**Table of formation energy, mean nearest-neighbour distance and density for crystals of space group I-4m2**

The following table gives the formation energy, mean nearest-neighbour distance and density of 19 crystals of space group I-4m2. The values are results of PBEsol calculations carried out in VASP. The mean atomic mass is not a calculated result. It follows directly from the chemical formula.

| crystal | mean atomic mass (u) | formation energy (eV/atom) | mean nearest-neighbour distance (Å) | density (g/cm³) |
|---|---|---|---|---|
| Al5As2P3 | 37.77 | −0.511 | 2.3937 | 2.93 |
| Al5Sb2P3 | 47.14 | −0.323 | 2.4507 | 3.31 |
| LaEuV2O8 | 43.40 | −2.971 | 1.8285 | 5.01 |
| Al3Ga2In2Sb7 | 93.03 | −0.092 | 2.6892 | 5.06 |
| Sr4MgCr3O10 | 38.38 | −2.376 | 2.0701 | 5.07 |
| Ti2V2CN | 37.27 | −0.880 | 1.9781 | 5.28 |
| MgCu4O5 | 35.85 | −0.902 | 1.9324 | 5.31 |
| Ca3LaIn4 | 89.80 | −0.522 | 3.2350 | 5.32 |
| SnSbO4 | 50.74 | −1.487 | 2.0961 | 5.80 |
| GeSnO4 | 42.56 | −1.658 | 1.9254 | 5.80 |
| ErVO4 | 47.03 | −2.666 | 1.9071 | 6.00 |
| Sn5TeSe4 | 103.70 | −0.205 | 2.8412 | 6.11 |
| GeBi2S4 | 88.40 | −0.254 | 2.7175 | 6.13 |
| Zr5HfSi2O16 | 39.45 | −3.389 | 1.9003 | 6.27 |
| Bi2TeSe2 | 140.70 | −0.051 | 2.8710 | 6.59 |
| MgGaCu2 | 55.28 | −0.091 | 2.6609 | 6.62 |
| Zn3Hg2Te5 | 123.53 | −0.285 | 2.6897 | 6.73 |
| BaCu4PbO4 | 66.27 | −1.009 | 1.9661 | 7.08 |
| Ta4CN2 | 109.12 | −0.944 | 2.1671 | 15.34 |

Of the crystals in the table, Ca3LaIn4 has the largest mean nearest-neighbour distance, at 3.2350 Å, and LaEuV2O8 the smallest, at 1.8285 Å. On the whole, the formation energy is higher where the mean nearest-neighbour distance is larger. The tendency fails for Ca3LaIn4 relative to MgGaCu2: the mean nearest-neighbour distance is larger for Ca3LaIn4 (3.2350 Å, as against 2.6609 Å), whereas the formation energy is lower (−0.522 eV/atom, as against −0.091 eV/atom). MgCu4O5 and ErVO4 are close in mean nearest-neighbour distance, at 1.9324 Å and 1.9071 Å, yet distinctly apart in formation energy, at −0.902 eV/atom and −2.666 eV/atom.